Mean nearest-neighbour distance and minimum direct gap computed for films that contain aluminium

For 7 films that contain aluminium, mean nearest-neighbour distance and minimum direct gap were calculated with r2SCAN using VASP 6.6.1. The results are given below.

| crystal | crystal structure | film | mean nearest-neighbour distance (Å) | minimum direct gap (eV) |
|---|---|---|---|---|
| AlBN2(010) | Cm | 4.0 Å | 1.5162 | 1.5 |
| AlB3P2N2(010) | Cm | 4.6 Å | 1.6523 | 0.8 |
| AlSb(110) | zinc blende | 11.0 Å | 2.6604 | 1.5 |
| AlInAs2(11-20) | P3m1 | 16.6 Å | 2.4924 | 1.4 |
| Al2GaN3(11-20) | P-3m1 | 5.8 Å | 1.9077 | 0.6 |
| AlAs(110) | zinc blende | 8.0 Å | 2.4288 | 2.1 |
| AlGaSbAs(11-20) | R3m | 8.3 Å | 2.4910 | 1.4 |

No clear relation between minimum direct gap and mean nearest-neighbour distance is seen in this table. Of the crystals in the table, 3 contain nitrogen. Their mean minimum direct gap is 1.0 eV, compared with 1.6 eV for the others.